Crystals of three elements: effective hole mass, effective electron mass and minimum direct gap

Collected here are 18 crystals of three elements together with their effective hole mass, effective electron mass and minimum direct gap, as calculated in GPAW 26.7.0 with PBE. The column with the mean atomic mass comes from the formula of each crystal, not from the calculations.

```
crystal   structure  hole mass (mₑ)  electron mass (mₑ)  minimum direct gap (eV)  mean atomic mass (u)
KYC4           C2/m           2.632                0.78                      2.6                  29.3
ScTaO4       I4_1md           2.257                0.95                      3.4                  48.3
CsLiS2         P3m1           2.085                0.57                      1.2                  51.0
ScAl2N3        P3m1           1.880                1.07                      3.1                  23.5
Ge3SnO8        Pmmm           1.458                0.18                      0.7                  38.7
KSbSe2         P2/c           1.401                0.39                      1.3                  79.7
LuScO3         P3m1           0.860                1.04                      3.9                  53.6
Si2P2O       Cmc2_1           0.844                0.46                      1.7                  26.8
Ba3AlAs3       Cmce           0.799                0.67                      0.7                  94.8
PtSnSe4        Imma           0.558                0.38                      0.4                 104.9
TaBiSe4      I4_1/a           0.485                0.59                      0.5                 117.6
Tl3BiF6       Fm-3m           0.394                0.83                      2.6                  93.6
Lu2Se2S       P-6m2           0.261                1.05                      1.7                 108.0
CdSiP2        I-42d           0.257                0.35                      1.4                  50.6
Rb2Sn2O3       R-3m           0.251                0.33                      1.2                  65.2
ZnCd3Se4         Cm           0.196                0.06                      0.6                  89.8
AlIn2N3       I-4m2           0.171                0.07                      0.4                  49.8
Al3InSb4       Amm2           0.117                0.06                      0.7                  85.4
```

Crystals with a larger minimum direct gap tend to have a larger effective electron mass as well. One exception is Rb2Sn2O3, which has a larger minimum direct gap than TaBiSe4 (1.2 eV against 0.5 eV) but a smaller effective electron mass (0.33 mₑ against 0.59 mₑ). A mean effective electron mass of 1.02 mₑ belongs to the 3 crystals that contain scandium, and one of 0.45 mₑ to all the others.